### Table of mean nearest-neighbour distance and density for crystals of space group P-3m1

The 16 crystals of space group P-3m1 in this table are compared by mean nearest-neighbour distance and density. The calculations used PET-OMat-S+D3(BJ) and were run in UPET 0.3.1. Unlike the calculated properties, the mean atomic mass requires nothing beyond the formula.

```
crystal,mean nearest-neighbour distance (Å),mean atomic mass (u),density (g/cm³)
MgAl2C2,2.09,20,3.0
MgBe2P2,2.27,21,2.5
Li2ZrN2,2.10,27,4.5
AlGaCu2O4,1.89,36,5.7
InF3,2.17,43,5.4
ZrW2O8,1.83,53,5.2
PSe,2.51,55,4.7
LaYO3,2.35,55,6.2
LuF3,2.19,58,7.1
Al2Se3,2.51,58,4.6
K2PtC2,2.10,59,4.2
AsSe,2.64,77,5.7
GaInSe2,2.58,86,5.3
ZrSnSe4,2.71,88,5.8
PtSn2Se6,2.67,101,7.2
Hf5Se8S2,2.63,106,7.4
```

No crystal in the table exceeds the mean nearest-neighbour distance of ZrSnSe4, which is 2.71 Å, and none falls below that of ZrW2O8, which is 1.83 Å. There is a general tendency for the mean nearest-neighbour distance to be larger where the mean atomic mass is higher. Compare ZrW2O8 (mean atomic mass 53 u, mean nearest-neighbour distance 1.83 Å) with MgBe2P2 (mean atomic mass 21 u, mean nearest-neighbour distance 2.27 Å). The mean atomic mass is higher for ZrW2O8, but the mean nearest-neighbour distance is smaller, contrary to the tendency. The tendency is also broken by K2PtC2 and PSe. Although the mean atomic mass of K2PtC2 is higher, at 59 u against 55 u, its mean nearest-neighbour distance of 2.10 Å is smaller than the 2.51 Å of PSe.